Calculated band gap and effective electron mass are given for 14 crystals of four elements. The calculations were done with PW91 in VASP 6.6.1. Before these calculations, the structures had been relaxed with PBE. No calculation gives the mean atomic mass. It is read from the formula.

```
crystal      structure  mean atomic mass (u)  band gap (eV)  electron mass (mₑ)
Al2Ga2SbAs3         Cm                 67.49           0.33               0.050
MgPb4Te2Se3        R3m                134.52           0.45               0.206
GePb4Te2Se3         Cm                139.35           0.47               0.177
BaCaSn2O6       P4/mmm                 51.08           0.90               0.175
Tl12Br8NF         P4/m                142.04           1.04               0.370
Li2NbBiO6          R-3                 41.18           1.27               0.711
CsYSO             Pmm2                 67.47           1.50               0.450
Cs2TlMoF6        Fm-3m                 68.01           1.71               0.599
NaCa2Ta3O10     P4/mmm                 50.37           2.24               0.428
Hf2SiSnO8          P-1                 52.65           2.81               0.456
SrCaZr2O6       P4/mmm                 40.61           3.30               0.517
BaSrHf2O6         Imm2                 67.79           3.84               0.615
LaY2ScO6            R3                 45.77           4.31               0.989
La2YScO6            R3                 50.77           4.37               1.732
```

When the crystals are compared, a larger effective electron mass is usually matched by a larger band gap. One exception is Li2NbBiO6 compared with Hf2SiSnO8: Li2NbBiO6 has the larger effective electron mass of the two (0.711 mₑ against 0.456 mₑ), yet its band gap is smaller (1.27 eV against 2.81 eV). The effective electron mass ranges from 0.050 mₑ for Al2Ga2SbAs3 to 1.732 mₑ for La2YScO6. Measured band gaps are usually larger than those calculated with PW91.